# Log entry, films that contain rhodium: work function and density of states near the Fermi level

Below are calculated work function and density of states near the Fermi level for 9 films that contain rhodium. The method throughout is PBE, and the code is Quantum ESPRESSO 7.5.

```
crystal         crystal structure                     film  work function (eV)  DOS within 0.2 eV of the Fermi level (states/eV per atom)
ZrAlRh2(110)                    –   8 Å, Zr at the surface               3.969                                                      0.614
Al4CoRh(11-20)               R-3m                    4.1 Å               4.316                                                      0.730
Cu2Rh3Re5(110)                  –  10 Å, Cu at the surface               4.623                                                      1.162
RhRu2(10-10)            CdI2 type                   11.7 Å               4.641                                                      1.307
AlAgRhRu(110)               F-43m                    8.7 Å               4.657                                                      1.444
Al2PtRh(110)               P4/mmm                    4.4 Å               4.874                                                      0.522
RhRe(110)                       –  10 Å, Rh at the surface               4.913                                                      1.226
RhRu3(010)                   Pmmn                    4.3 Å               5.066                                                      1.740
Pt2Rh(0001)                     –  14 Å, Pt at the surface               5.585                                                      2.045
```

No crystal in the table has a work function above that of Pt2Rh(0001) (5.585 eV) or below that of ZrAlRh2(110) (3.969 eV). There is a rough trend in the table: a larger work function mostly comes with a higher density of states near the Fermi level.

Take Al2PtRh(110) (work function 4.874 eV, density of states near the Fermi level 0.522 states/eV per atom) and Cu2Rh3Re5(110) (work function 4.623 eV, density of states near the Fermi level 1.162 states/eV per atom). The first has the larger work function, but its density of states near the Fermi level is lower, which goes against the trend. The work function barely differs between Al2PtRh(110) (4.874 eV) and RhRe(110) (4.913 eV). The density of states near the Fermi level does: 0.522 states/eV per atom against 1.226 states/eV per atom.